### Point defects in crystals that contain tungsten: maximum shift of a host atom and outward shift of the neighbours

The table holds the maximum shift of a host atom and outward shift of the neighbours of 12 point defects in crystals that contain tungsten. All values are my own calculations with MACE-MPA-0, run in MACE.

```
crystal    crystal structure                                                                                      defect  max. shift of a host atom (Å)  mean outward shift of neighbours (Å)
TiW                CsCl type                                                          Ti-on-W antisite, cell of 32 atoms                          0.043                                 0.043
WO3                   P4/nmm                                                   O vacancy (next to 1 W), cell of 31 atoms                          0.226                                 0.029
WN                   WC type                                                                 W vacancy, cell of 35 atoms                          0.095                                 0.028
WMoSi2Ge2               Amm2                      Ge-on-Si antisite (next to 3 Ge, 3 Mo, 2 Si and 2 W), cell of 36 atoms                          0.035                                 0.024
WP                   WC type                                                                 P vacancy, cell of 35 atoms                          0.065                                 0.008
Al10WMo                 P312                                            W-on-Al antisite (site 2 of 5), cell of 36 atoms                          0.057                                 0.002
Ir2RuWO8                Pmmm                                           Ru-on-Ir antisite (site 1 of 2), cell of 24 atoms                          0.007                                 0.000
TaWCN                   Pmm2                                                           N-on-C antisite, cell of 32 atoms                          0.018                                -0.009
NbWMo2                  Cmm2                                                                 W vacancy, cell of 35 atoms                          0.043                                -0.014
YTaW4                  F-43m                                                                 Y vacancy, cell of 23 atoms                          0.056                                -0.053
WSiC2                   P3m1  Si-on-W antisite (site 2 of 2), −0.5% biaxial strain in the (0001) plane, cell of 32 atoms                          0.287                                -0.126
W2SiGe                  Pmm2                                         W vacancy (next to 2 Ge and 4 Si), cell of 31 atoms                          0.246                                -0.126
```

In this set the maximum shift of a host atom is smallest for the Ru-on-Ir antisite in Ir2RuWO8 (0.007 Å) and largest for the Si-on-W antisite in WSiC2 (0.287 Å). As far as I can tell, the maximum shift of a host atom and the outward shift of the neighbours vary independently in this table. Mean maximum shift of a host atom: 0.189 Å over the 3 crystals that contain silicon, 0.068 Å over the rest.